The volume per atom and formation energy given here for 10 crystals that contain gallium are calculated values, obtained with PBE+D3(BJ) in GPAW. The mean atomic mass is not a result of the calculations but follows from the chemical formula.

```
crystal,structure,mean atomic mass (u),volume per atom (Å³),formation energy (eV/atom)
GaInTe2,P6_3mc,109.94,32.354,-0.28
GaBi,zinc blende,139.35,32.013,0.04
GaTe,R3m,98.66,29.791,-0.31
Al2Ga2In4Se5S3,Pm,71.48,25.730,-0.60
Ga12TeSe6S5,P31m,66.60,23.824,-0.60
Ga3InSe4,P1,79.98,23.800,-0.49
Ga2Te2S,R3m,85.34,23.648,-0.31
GaIn2As2N,P3m1,77.20,22.475,0.16
GaAuS2,P4/nmm,82.70,17.554,-0.32
AlGaCO,P3m1,31.18,11.988,-0.80
```

In most cases, the mean atomic mass is higher where the formation energy is higher. An exception is formed by GaIn2As2N and GaTe: GaIn2As2N has the higher formation energy (0.16 eV/atom against -0.31 eV/atom), yet its mean atomic mass is lower (77.20 u against 98.66 u).